### Densities of states near the Fermi level calculated for crystals of space group Cmmm

Calculations with WC, run in FLEUR, gave the densities of states near the Fermi level of 12 crystals of space group Cmmm, which are listed in the table. Before these calculations, the structures were relaxed with r2SCAN. Unlike the other columns, the mean atomic mass did not come from the calculations. It followed directly from the formula.

| crystal | DOS within 0.2 eV of the Fermi level (states/eV per atom) | mean atomic mass (u) |
|---|---|---|
| TiMo | 1.192 | 71.91 |
| V5Sn | 0.950 | 62.24 |
| MnIr | 0.942 | 123.58 |
| NbAl6W | 0.386 | 54.83 |
| ZrTa2NbN4 | 0.385 | 75.26 |
| Ti4CN3 | 0.373 | 30.69 |
| Al4Ni3Ag | 0.327 | 48.98 |
| Al3Pt5 | 0.308 | 132.04 |
| AgAu3 | 0.302 | 174.69 |
| Zr4CN3 | 0.300 | 52.37 |
| Hf4CN3 | 0.268 | 96.00 |
| TiAl6W | 0.245 | 49.20 |

The values did not reveal any clear link between the density of states near the Fermi level and the mean atomic mass. Although their density of states near the Fermi level was almost equal, at 0.950 states/eV per atom for V5Sn and 0.942 states/eV per atom for MnIr, the mean atomic mass differed clearly, with 62.24 u for V5Sn and 123.58 u for MnIr. Along the series Ti4CN3 0.373 states/eV per atom, Zr4CN3 0.300 states/eV per atom, Hf4CN3 0.268 states/eV per atom, in which one element moved down its group while the rest stayed the same, every step lowered the density of states near the Fermi level.